## Results for crystals that contain platinum: Poisson's ratio, mean nearest-neighbour distance and bulk modulus

The table lists Poisson's ratio, mean nearest-neighbour distance and bulk modulus for 12 crystals that contain platinum. We compute all values with PBEsol in VASP.

```
crystal    structure  Poisson's ratio  mean nearest-neighbour distance (Å)  bulk modulus (GPa)
V3Pt           Pm-3n           0.3081                                2.447                 241
Co3Pt     Cu3Au type           0.2942                                2.549                 236
NiPtRu2        P-6m2           0.3403                                2.563                 301
K2PtCl6        Fm-3m           0.2765                                2.564                  16
AlCuPt          Imm2           0.3432                                2.609                 188
Pt2W            Immm           0.2914                                2.718                 326
FePt3     Cu3Au type           0.3307                                2.727                 260
CaPt5         P6/mmm           0.3092                                2.730                 193
MnPt3     Cu3Au type           0.3171                                2.738                 251
FeAuPt2       P4/mmm           0.3480                                2.745                 229
LiCdPtSn       F-43m           0.3630                                2.818                 100
PtBi       CsCl type           0.4213                                3.003                 131
```

The table shows the Poisson's ratio mostly following the mean nearest-neighbour distance: larger mean nearest-neighbour distance, higher Poisson's ratio. K2PtCl6 and V3Pt do not fit the tendency. With the larger mean nearest-neighbour distance (2.564 Å against 2.447 Å), K2PtCl6 still has the lower Poisson's ratio (0.2765 against 0.3081). The Poisson's ratio is highest for PtBi (0.4213) and lowest for K2PtCl6 (0.2765).